Crystals that contain nitrogen: band gap, volume per atom and density

The 8 crystals that contain nitrogen in the table come with their band gap, volume per atom and density. These are r2SCAN results from the unnamed code. Mean atomic masses were not calculated. They were taken from the formulas.

| crystal | structure | band gap (eV) | volume per atom (Å³) | mean atomic mass (u) | density (g/cm³) |
|---|---|---|---|---|---|
| GdN | CsCl type | 0.00 | 13.76 | 85.6 | 10.34 |
| HfN | rock salt | 0.00 | 11.59 | 96.2 | 13.79 |
| La3AlN4 | Pm | 1.04 | 18.58 | 62.5 | 5.58 |
| BN | NiAs type | 1.86 | 5.38 | 12.4 | 3.83 |
| GeC2N4 | Pm | 2.25 | 7.91 | 21.8 | 4.58 |
| HgC2S2N2 | C2/m | 2.63 | 20.51 | 45.2 | 3.66 |
| Si3C3N8 | P-6 | 2.69 | 8.19 | 16.6 | 3.37 |
| P3N5 | C2/c | 4.15 | 12.32 | 20.4 | 2.75 |

On the whole, the band gap is smaller in crystals whose density is higher. Compare GeC2N4 (density 4.58 g/cm³, band gap 2.25 eV) with BN (density 3.83 g/cm³, band gap 1.86 eV). Here the crystal with the higher density has the larger band gap.